Collected below are the effective hole mass and minimum direct gap of 11 crystals that contain aluminium, obtained from LDA calculations carried out with SIESTA. For the structures themselves, a prior relaxation with PBEsol was used.

\begin{tabular}{lrrr}
\hline
crystal & structure & hole mass (mₑ) & minimum direct gap (eV) \\
\hline
Al3Ga2As4N & I-4m2 & 0.125 & 0.4 \\
ScAlInN3 & I4mm & 0.692 & 0.8 \\
AlGa2In2P5 & R3m & 0.206 & 0.9 \\
Al2InAs3 & I-4m2 & 0.150 & 1.0 \\
Al2InAs2P & I-4m2 & 0.196 & 1.2 \\
Al2GaInP4 & Cm & 0.261 & 1.6 \\
ScZnAlO4 & R3m & 1.001 & 2.6 \\
Al2Ga2GeO8 & C2/m & 2.689 & 2.9 \\
ScAlGa2N4 & P-42m & 1.587 & 3.0 \\
TaAlO4 & Pbcn & 1.422 & 3.2 \\
AlGaO3 & R-3 & 1.610 & 4.2 \\
\hline
\end{tabular}

Of the crystals listed, Al2Ga2GeO8 has the largest effective hole mass, at 2.689 mₑ, and Al3Ga2As4N the smallest, at 0.125 mₑ. Broadly speaking, effective hole mass and minimum direct gap move together: the crystals whose effective hole mass is larger mostly show a larger minimum direct gap. Counter to this trend, the effective hole mass of ScAlInN3 (0.692 mₑ) is larger than that of Al2InAs2P (0.196 mₑ), and yet the minimum direct gap of ScAlInN3 (0.8 eV) is smaller than that of Al2InAs2P (1.2 eV). A further exception is provided by Al2Ga2GeO8 and TaAlO4. Although Al2Ga2GeO8 has the larger effective hole mass (2.689 mₑ against 1.422 mₑ), its minimum direct gap is smaller than that of TaAlO4 (2.9 eV against 3.2 eV). Splitting the table, one finds a mean effective hole mass of 1.680 mₑ among the 4 crystals that contain oxygen and of 0.460 mₑ among the others.